Memo on longitudinal speed of sound, transverse speed of sound, minimum direct gap and volume per atom of crystals that contain hafnium

The longitudinal speed of sound, transverse speed of sound, minimum direct gap and volume per atom of 13 crystals that contain hafnium are tabulated below. I obtained them from calculations with PBEsol, carried out in the unnamed code.

| crystal | longitudinal speed of sound (km/s) | transverse speed of sound (km/s) | minimum direct gap (eV) | volume per atom (Å³) |
|---|---|---|---|---|
| ThHf2O6 (C2/m) | 5.06 | 2.637 | 5.02 | 14.323 |
| SrHfO3 (cubic perovskite) | 6.39 | 3.689 | 3.90 | 13.845 |
| Hf3TiO8 (Immm) | 6.59 | 3.528 | 2.65 | 11.935 |
| HfSnO4 (Cmmm) | 6.42 | 3.439 | 2.30 | 12.362 |
| HfTiSi2S8 (I-4m2) | 6.36 | 3.475 | 1.13 | 19.679 |
| NaLaHf2O6 (P4/mmm) | 6.19 | 3.361 | 3.63 | 13.524 |
| Cs4ZrHfI12 (R-3m) | 1.94 | 1.092 | 1.75 | 42.590 |
| HfZnCu2S4 (I-42m) | 4.48 | 1.788 | 1.23 | 19.201 |
| HfRhBi (half-Heusler) | 4.10 | 2.094 | 0.30 | 21.257 |
| ZrHfGe2O8 (C2/m) | 6.24 | 3.553 | 2.11 | 11.302 |
| HfCdN2 (I4_1/amd) | 5.40 | 2.929 | 1.63 | 12.529 |
| HfCdO3 (R3c) | 5.64 | 2.895 | 2.46 | 12.663 |
| MgHfTiO5 (Amm2) | 6.70 | 3.476 | 3.19 | 12.265 |

- Transverse speed of sound and longitudinal speed of sound broadly move together. Most crystals with a higher transverse speed of sound also have a higher longitudinal speed of sound.
- One exception is SrHfO3: its transverse speed of sound is higher than that of MgHfTiO5 (3.689 km/s against 3.476 km/s), yet its longitudinal speed of sound is lower (6.39 km/s against 6.70 km/s).
- Crystals that contain oxygen (8 of them) average 6.15 km/s in longitudinal speed of sound, while the remaining ones average 4.46 km/s.
- The longitudinal speed of sound ranges from 1.94 km/s for Cs4ZrHfI12 to 6.70 km/s for MgHfTiO5.